Volume per atom and formation energy of crystals that contain tungsten

For 10 crystals that contain tungsten, the volume per atom and formation energy below were computed with r2SCAN using the unnamed plane-wave code. The mean atomic mass follows directly from the formula.

```
crystal    structure  mean atomic mass (u)  volume per atom (Å³)  formation energy (eV/atom)
WMoO5           Amm2                    51                 13.09                     -2.1432
CuWO4           P2/c                    52                 10.86                     -1.7809
Zr2WN3         P-3m1                    68                 11.32                     -1.2382
ZrHf3W2N6         R3                    90                 11.32                     -1.0636
Pt2WMo        P4/mmm                   167                 15.23                     -0.2172
AlCo2W        P4/mmm                    82                 12.00                     -0.1944
TaW6            Fmmm                   183                 16.14                     -0.0345
ReW3            P2/m                   184                 15.62                      0.0405
Nb3AgPtW3       Pmmm                   142                 16.67                      0.1080
Cu4W            I4/m                    88                 12.40                      0.4011
```

Nb3AgPtW3 has the largest volume per atom in the table, 16.67 Å³, and CuWO4 the smallest, 10.86 Å³. Where the volume per atom is larger, the mean atomic mass tends to be higher too. Compare WMoO5 and ZrHf3W2N6: the volume per atom is 13.09 Å³ against 11.32 Å³, so larger for WMoO5, but the mean atomic mass of WMoO5, 51 u, is lower than the 90 u of ZrHf3W2N6.